The bulk modulus, Young's modulus, volume per atom and density of elemental crystals

The table below lists the bulk modulus, Young's modulus, volume per atom and density of 14 elemental crystals, all calculated with PBE+D3(BJ) in CP2K 2026.2.

<table>
<tr><th>crystal</th><th>bulk modulus (GPa)</th><th>Young's modulus (GPa)</th><th>volume per atom (Å³)</th><th>density (g/cm³)</th></tr>
<tr><td>Li (hcp)</td><td>15.56</td><td>16.2</td><td>18.9</td><td>0.609</td></tr>
<tr><td>Li (fcc)</td><td>15.59</td><td>16.2</td><td>18.9</td><td>0.610</td></tr>
<tr><td>Na (bcc)</td><td>8.71</td><td>8.9</td><td>34.8</td><td>1.097</td></tr>
<tr><td>Ge (diamond)</td><td>60.56</td><td>110.5</td><td>23.3</td><td>5.184</td></tr>
<tr><td>Se (P3_221)</td><td>28.67</td><td>50.3</td><td>24.4</td><td>5.382</td></tr>
<tr><td>Se (P3_121)</td><td>28.71</td><td>50.4</td><td>24.3</td><td>5.396</td></tr>
<tr><td>Sn (diamond)</td><td>37.43</td><td>54.6</td><td>36.0</td><td>5.479</td></tr>
<tr><td>Te (P3_221)</td><td>37.36</td><td>60.1</td><td>32.8</td><td>6.469</td></tr>
<tr><td>Te (P3_121)</td><td>37.42</td><td>60.2</td><td>32.7</td><td>6.483</td></tr>
<tr><td>Te (C2/m)</td><td>44.75</td><td>27.0</td><td>31.7</td><td>6.676</td></tr>
<tr><td>Sn (fcc)</td><td>51.11</td><td>19.7</td><td>27.4</td><td>7.205</td></tr>
<tr><td>Sn (I4/mmm)</td><td>50.37</td><td>31.5</td><td>27.3</td><td>7.210</td></tr>
<tr><td>Sb (bcc)</td><td>65.92</td><td>67.6</td><td>26.6</td><td>7.611</td></tr>
<tr><td>Ag (fcc)</td><td>113.96</td><td>101.3</td><td>16.8</td><td>10.632</td></tr>
</table>

Among these crystals, Ge has the highest Young's modulus (110.5 GPa). The lowest value, 8.9 GPa, is found for Na. One trend stands out: when the Young's modulus is higher, the bulk modulus is in most cases higher too. Not every pair follows it. Compare Te (P3_221) and Sn (fcc): the Young's modulus of Te (P3_221) is 60.1 GPa, that of Sn (fcc) is 19.7 GPa, but for the bulk modulus we find 37.36 GPa for Te (P3_221) and 51.11 GPa for Sn (fcc), so the bulk modulus of Te (P3_221) is lower. A second exception appears when we compare Se (P3_121) with Te (C2/m). Of the two, Se (P3_121) has the higher Young's modulus (50.4 GPa against 27.0 GPa), yet its bulk modulus is lower than that of Te (C2/m) (28.71 GPa against 44.75 GPa).